**Films that contain oxygen: calculated surface energy and band gap**

The following table reports calculated surface energy and band gap for 13 films that contain oxygen, obtained with r2SCAN+rVV10 in the unnamed plane-wave code.

| crystal | crystal structure | film | surface energy (J/m²) | band gap (eV) |
|---|---|---|---|---|
| BaSrCa2Sb2O(100) | I4mm | 12.0 Å | 1.084 | 0.00 |
| MoGeO2(11-20) | R-3m | 8.4 Å | 1.333 | 0.00 |
| LiOsO3(11-20) | R-3c | 7.6 Å | 1.679 | 0.00 |
| IrO2(100) | rutile | 4.5 Å | 2.526 | 0.00 |
| Ba2CuO3(100) | Immm | 9.4 Å | 1.487 | 0.00 |
| Sr2Ca2BiSbO(100) | I4mm | 11.9 Å | 1.105 | 0.00 |
| AlInCu2O4(10-10) | P-3m1 | 13.5 Å | 0.714 | 0.61 |
| HfSnO4(010) | Cmmm | 10.4 Å | 1.687 | 2.01 |
| Mn2As2O7(110) | C2/m | 5.2 Å | 0.760 | 2.05 |
| InHO2(100) | Pmn2_1 | 10.0 Å | 1.550 | 2.21 |
| TiO2(110) | I4_1/amd | 6.7 Å | 1.682 | 2.60 |
| ScAl2InO6(010) | P2_1/c | 5.1 Å | 1.255 | 2.85 |
| ScInO3(0001) | R-3 | 18.9 Å | 1.575 | 3.53 |

HfSnO4(010) and Mn2As2O7(110) have nearly the same band gap (2.01 eV and 2.05 eV) but clearly different values of the surface energy (1.687 J/m² and 0.760 J/m²). The surface energy does not follow the band gap in any clear way across the table. The 4 crystals that contain indium have a mean band gap of 2.30 eV, compared with 0.74 eV for the remaining crystals.